Collected here are 14 crystals that contain aluminium together with their minimum direct gaps, as calculated in SIESTA with PW91. The geometries were taken from an earlier relaxation with PBEsol, a method different from the one used here. The mean atomic mass listed here follows from the formula and is not an outcome of the calculations.

| crystal | structure | mean atomic mass (u) | minimum direct gap (eV) |
|---|---|---|---|
| AlBN2 | R3m | 16.45 | 4.01 |
| AlBO3 | R-3c | 17.16 | 6.02 |
| Al2O3 | R-3c | 20.39 | 6.23 |
| Sc4AlBN6 | P3m1 | 25.14 | 2.15 |
| GaAlN2 | Pna2_1 | 31.18 | 3.16 |
| LaYAl2O6 | P4/mmm | 37.78 | 3.56 |
| AlGaS3 | C2/m | 38.58 | 0.81 |
| ZrAl2PbO6 | Imm2 | 44.84 | 3.14 |
| Al5SbAs2P2 | I-4m2 | 46.85 | 1.03 |
| AlIn4BN6 | P3m1 | 48.43 | 0.23 |
| AlGa3AsP3 | R3m | 50.50 | 1.49 |
| AlGa2AsP2 | P3m1 | 50.55 | 1.45 |
| Al2GaAs3 | Imm2 | 58.08 | 1.53 |
| AlIn2P3 | I-4m2 | 58.26 | 1.52 |

Among these crystals, AlIn4BN6 has the smallest minimum direct gap, 0.23 eV, and Al2O3 the largest, 6.23 eV. On the whole, the mean atomic mass is lower where the minimum direct gap is larger, although the rule is not strict.

Not every pair fits, however. Compared with AlGaS3, Al2GaAs3 has the larger minimum direct gap, 1.53 eV against 0.81 eV, and still its mean atomic mass of 58.08 u is higher than the 38.58 u of AlGaS3. AlIn2P3 and AlIn4BN6 likewise break the trend: AlIn2P3 has the larger minimum direct gap (1.52 eV against 0.23 eV), yet its mean atomic mass of 58.26 u is higher than the 48.43 u found for AlIn4BN6. Among the crystals, 4 contain oxygen. Their minimum direct gap averages 4.74 eV, while that of the others averages 1.74 eV.